**Calculated volume per atom and estimated Vickers hardness for crystals that contain arsenic**

7 crystals that contain arsenic with their volume per atom and estimated Vickers hardness, calculated with PET-OMAD-S in UPET 0.3.1.

\begin{tabular}{lrrr}
\hline
crystal & structure & volume per atom (Å³) & estimated Vickers hardness (GPa) \\
\hline
Al2InSbAs2 & Imm2 & 26.36 & 4.0 \\
In4As2PN & Cm & 23.92 & 4.2 \\
Ga2SbAs & P3m1 & 25.56 & 4.5 \\
Al2AsN & P3m1 & 15.95 & 4.7 \\
Ga6SbAs2P3 & P3m1 & 22.23 & 5.4 \\
GaAl3As4 & P-43m & 22.88 & 5.6 \\
Al5As2P3 & I-4m2 & 21.39 & 6.0 \\
\hline
\end{tabular}

Al2InSbAs2 tops the table in volume per atom with 26.36 Å³, and Al2AsN comes last with 15.95 Å³. Mostly, a crystal with a higher estimated Vickers hardness has a smaller volume per atom.

Against the trend, GaAl3As4 has a higher estimated Vickers hardness than Al2AsN, 5.6 GPa against 4.7 GPa, while its volume per atom of 22.88 Å³ is larger than the 15.95 Å³ of Al2AsN. Mean volume per atom: 24.72 Å³ for the 3 crystals that contain antimony, 21.04 Å³ for the rest. The calculations leave open whether every crystal here can be made. Some are known only on paper.